### Crystals of space group P4/mmm that contain fluorine and their computed density, band gap and mean nearest-neighbour distance

For 10 crystals of space group P4/mmm that contain fluorine, the following table gives the density, band gap and mean nearest-neighbour distance. These values come from calculations with PBE, carried out in GPAW 26.7.0. The column for mean atomic mass stands apart from the rest, because it is determined by the formula rather than obtained from the calculations.

```
crystal,density (g/cm³),band gap (eV),mean nearest-neighbour distance (Å),mean atomic mass (u)
Ba2SbF,4.85,0.0,2.98,103.85
Pb2SbF,8.10,0.0,2.77,138.79
Ca2SbF,3.62,0.2,2.65,55.23
BaSrF4,4.47,6.4,2.60,50.16
Na4H3F,1.73,4.0,2.37,14.25
CuPbPF,6.81,0.0,2.31,80.18
CuSnPF,5.41,0.0,2.27,58.06
CuGePF,5.07,0.0,2.24,46.54
K2AlF5,2.47,6.4,2.08,25.02
ScH2F,1.79,2.2,1.97,16.49
```

Ba2SbF stands out with a mean nearest-neighbour distance of 2.98 Å, the largest in the table, while the mean nearest-neighbour distance of ScH2F, at 1.97 Å, is the smallest. A general trend links the two properties, in that a higher mean atomic mass usually comes with a larger mean nearest-neighbour distance. CuGePF and Na4H3F run against this tendency. CuGePF has the higher mean atomic mass (46.54 u against 14.25 u), while its mean nearest-neighbour distance of 2.24 Å is smaller than the 2.37 Å of Na4H3F. Along CuGePF 2.24 Å, CuSnPF 2.27 Å, CuPbPF 2.31 Å, where only one element changes down its group, the mean nearest-neighbour distance increases from each crystal to the next.